Distance to the site's neighbours and change in volume per atom, computed for point defects in crystals that contain magnesium

Below you'll find the distance to the site's neighbours and change in volume per atom of 10 point defects in crystals that contain magnesium. Everything was calculated in UPET at the PET-OMat-S level.

```
crystal,crystal structure,defect,mean distance to neighbours (Å),change in volume (%)
Mg2Zn3CdO6,P3m1,"B-doped, cell of 36 atoms",1.519,-3.51
Mg2P2O7,C2/m,25% Ge,1.780,5.34
Mg3BN3,P6_3/mmc,16.7% Ge,1.791,2.08
MgHfN2,I-42d,"In-doped, cell of 32 atoms",2.181,0.59
Mg4VN4,P-43m,25% C,2.197,1.69
MgZn2Te3,P3m1,8.33% P,2.401,-2.60
MgSe,zinc blende,12.5% Al,2.539,0.00
MgCdHgTe3,P3m1,"Al-doped, cell of 36 atoms",2.685,-0.65
MgTiAu2Ge2,R3m,25% Sb,2.816,3.58
Mg3SbAs,Pmm2,"In-doped, cell of 30 atoms",3.110,1.41
```

As far as this table goes, change in volume per atom and distance to the site's neighbours look unrelated.